Table of indium-doped crystals with gap between filled and empty levels and maximum atomic spin moment

Below are 8 indium-doped crystals with their gap between filled and empty levels and maximum atomic spin moment. All values are calculated: HSE06, run in VASP. The geometries come from an earlier r2SCAN relaxation.

| crystal | crystal structure | defect | gap between filled and empty levels (eV) | max. spin moment of an atom (μB) |
|---|---|---|---|---|
| Ge2SiN4 | I-42d | In-doped, cell of 28 atoms | 0.000 | 0.2 |
| GeSnO4 | I-4m2 | In-doped, cell of 30 atoms | 0.000 | 0.2 |
| MgSiO3 | R-3 | In-doped, cell of 40 atoms | 0.000 | 0.1 |
| Si2Ge3SnN8 | Pm | In-doped, cell of 28 atoms | 0.055 | 0.4 |
| MgMoO4 | P2/c | In-doped, cell of 24 atoms | 0.912 | 0.7 |
| SrTiO3 | cubic perovskite | In-doped, cell of 40 atoms | 1.048 | 0.5 |
| WSnO5 | C2 | In-doped, cell of 28 atoms | 2.219 | 0.8 |
| GeO2 | P4_12_12 | In-doped, cell of 24 atoms | 2.359 | 0.4 |

The maximum atomic spin moment and the gap between filled and empty levels tend to rise together in this table. Compare In-doped MgMoO4 and In-doped GeO2. The maximum atomic spin moment of In-doped MgMoO4 is larger (0.7 μB against 0.4 μB), but its gap between filled and empty levels, 0.912 eV, is smaller than that of In-doped GeO2, 2.359 eV. Mean gap between filled and empty levels: 0.018 eV for the 3 crystals that contain silicon, 1.308 eV for the rest.